For 15 crystals that contain nitrogen, the band gaps have been calculated with PBE, using Quantum ESPRESSO. The results are collected in the table below. All calculations start from structures that had previously been relaxed with r2SCAN. It should be stated that the mean atomic mass follows from the formula alone and is not a calculated quantity.

```
crystal          band gap (eV)  mean atomic mass (u)
In2BN3 (P6_3mc)           0.40                 47.08
ZrMoN2 (R-3m)             0.00                 53.80
Al3In2BN6 (Cm)            1.62                 33.79
TiN (rock salt)           0.00                 30.94
MgZnSiGeN4 (P1)           3.01                 30.80
Al5InN6 (Cm)              2.71                 27.81
AlN (wurtzite)            4.27                 20.49
In5BN6 (R3)               0.19                 55.75
Ta2NbV3N6 (P-6)           0.00                 57.64
InN (rock salt)           0.00                 64.41
ZrGe5N8 (R-3m)            0.86                 40.46
Ba2N (R-3m)               0.00                 96.22
VN (rock salt)            0.00                 32.47
Zr5TiN6 (Pmmm)            0.00                 49.00
GaB2PN2 (P3m1)            0.83                 25.06
```

In general, the larger the band gap, the lower the mean atomic mass, with some exceptions. In2BN3 and TiN form an exception: the larger band gap belongs to In2BN3 (0.40 eV, compared with 0.00 eV), whereas its mean atomic mass (47.08 u) is higher than that of TiN (30.94 u). The 3 crystals that contain aluminium have a mean band gap of 2.87 eV, compared with 0.44 eV for the others. The present calculations do not address whether all of these crystals can be made. Certain of them exist only on paper.